The table below collects the band gaps for 8 crystals with the antifluorite structure, computed with G0W0@PBE in ABINIT. Just so it's clear where the structures come from, they had been relaxed with PBE beforehand, not with the method used for these values. Unlike the other columns, the mean atomic mass follows from the formula alone.

\begin{tabular}{lrr}
\hline
crystal & band gap (eV) & mean atomic mass (u) \\
\hline
Li2O & 7.3 & 9.96 \\
Li2S & 5.1 & 15.31 \\
Li2Se & 4.5 & 30.95 \\
Li2Te & 3.8 & 47.16 \\
K2Te & 3.7 & 68.60 \\
Rb2S & 3.5 & 67.67 \\
Na2Te & 3.4 & 57.86 \\
Cs2S & 3.2 & 99.29 \\
\hline
\end{tabular}

As a rough rule in this table, a larger band gap goes along with a lower mean atomic mass, with some exceptions. One exception is K2Te against Na2Te: K2Te has the larger band gap (3.7 eV against 3.4 eV), yet its mean atomic mass is higher, 68.60 u against 57.86 u. There is no simple group trend here. Moving one element down its column of the periodic table, the band gap changes direction along the way: Li2Te 3.8 eV, Na2Te 3.4 eV, K2Te 3.7 eV. The 4 crystals that contain lithium have a mean band gap of 5.2 eV, and the rest a mean of 3.5 eV. Of all the crystals here, Li2O gives the largest band gap, 7.3 eV, and Cs2S the smallest band gap, 3.2 eV.